Computed minimum direct gap and mean nearest-neighbour distance of crystals that contain nitrogen

This table holds calculated minimum direct gap and mean nearest-neighbour distance for 10 crystals that contain nitrogen. The calculations used PBE+rVV10L and were run in VASP. Unlike the other columns, the mean atomic mass follows from the formula alone and needs no calculation.

\begin{tabular}{lrrr}
\hline
crystal & minimum direct gap (eV) & mean atomic mass (u) & mean nearest-neighbour distance (Å) \\
\hline
LuSbN2F2 (P-4m2) & 0.42 & 60.5 & 2.10 \\
Y2AlN3 (P-3m1) & 1.47 & 41.1 & 2.30 \\
Sc2InN3 (P-3m1) & 2.09 & 41.1 & 2.27 \\
Ge2N2O (Cmc2\_1) & 2.80 & 37.9 & 1.80 \\
ScAlGa2N4 (P-42m) & 2.74 & 33.4 & 1.95 \\
Si5PbN8 (F-43m) & 2.29 & 32.8 & 1.87 \\
Al3InN4 (Pm-3m) & 3.09 & 31.5 & 2.14 \\
Si5GeN8 (F-43m) & 3.49 & 23.2 & 1.84 \\
AlN (rock salt) & 5.44 & 20.5 & 2.03 \\
BN (P6\_3/mmc) & 3.73 & 12.4 & 1.45 \\
\hline
\end{tabular}

The mean atomic mass and the minimum direct gap tend to move in opposite directions in this set. Ge2N2O does not follow this: its mean atomic mass is higher than that of Si5PbN8 (37.9 u against 32.8 u), yet its minimum direct gap is larger (2.80 eV against 2.29 eV). The minimum direct gap is largest for AlN (5.44 eV) and smallest for LuSbN2F2 (0.42 eV).